Calculations with PBEsol in VASP provide the density and volume per atom of the 10 crystals that contain titanium gathered in the table below. Unlike the other columns, the mean atomic mass requires no calculation of this kind, since it is fixed by the formula alone.

```
crystal     structure  density (g/cm³)  mean atomic mass (u)  volume per atom (Å³)
CsTiTlBr6        P3m1            4.981                 96.06                  32.0
TiNiWMoGe8         Pm            8.508                 80.62                  15.7
Sc3TiRu4        Im-3m            7.918                 73.38                  15.4
TiTaB2         P4/mmm            8.959                 62.61                  11.6
Zr3TiN4          R-3m            6.999                 47.20                  11.2
Zr2TiN3        P2_1/m            6.844                 45.39                  11.0
CaTi2PbO6        Cmcm            6.280                 43.90                  11.6
ZrTiN2           C2/m            6.508                 41.78                  10.7
ZrTi5C2N2          C2            5.354                 38.26                  11.9
Ti3GeO8          P2/m            4.699                 28.69                  10.1
```

A tendency can be seen between the two properties, in that a higher mean atomic mass usually comes with a larger volume per atom. A departure from this tendency is seen for Zr3TiN4 and ZrTi5C2N2. Of the two, Zr3TiN4 has the higher mean atomic mass, 47.20 u compared with 38.26 u, whereas its volume per atom, 11.2 Å³, is smaller than the 11.9 Å³ of ZrTi5C2N2. Of the crystals listed, CsTiTlBr6 has the largest volume per atom, 32.0 Å³, and Ti3GeO8 the smallest, at 10.1 Å³.